This table gives calculated density and volume per atom for 8 crystals of the CdI2 type. The method is PET-MAD-S 1.6+D3(BJ), and the calculations were done in UPET. The mean atomic mass is not a calculated result. It follows from the chemical formula.

| crystal | mean atomic mass (u) | density (g/cm³) | volume per atom (Å³) |
|---|---|---|---|
| CaI2 | 98.0 | 4.06 | 40.1 |
| MgI2 | 92.7 | 4.56 | 33.8 |
| CaCl2 | 37.0 | 2.22 | 27.6 |
| HfSe2 | 112.1 | 7.42 | 25.1 |
| CdCl2 | 61.1 | 4.11 | 24.7 |
| SnS2 | 60.9 | 4.42 | 22.9 |
| PtS2 | 86.4 | 7.75 | 18.5 |
| PtO2 | 75.7 | 10.97 | 11.5 |

Crystals with a larger volume per atom tend to have a lower density. Not every crystal fits. MgI2 has the larger volume per atom (33.8 Å³, against 24.7 Å³ for CdCl2) but the higher density (4.56 g/cm³, against 4.11 g/cm³). Per atom, MgI2 occupies more space than CdCl2. It is still the denser of the two, since its atoms weigh 92.7 u on average, while those of CdCl2 weigh 61.1 u. HfSe2 and SnS2 also go against the tendency. HfSe2 has the larger volume per atom (25.1 Å³ against 22.9 Å³), yet its density is higher than that of SnS2: 7.42 g/cm³ against 4.42 g/cm³. Although the atoms of HfSe2 take up more room than those of SnS2, HfSe2 is denser. This is because its mean atomic mass, 112.1 u, is higher than that of SnS2, 60.9 u. The density is highest for PtO2, at 10.97 g/cm³, and lowest for CaCl2, at 2.22 g/cm³.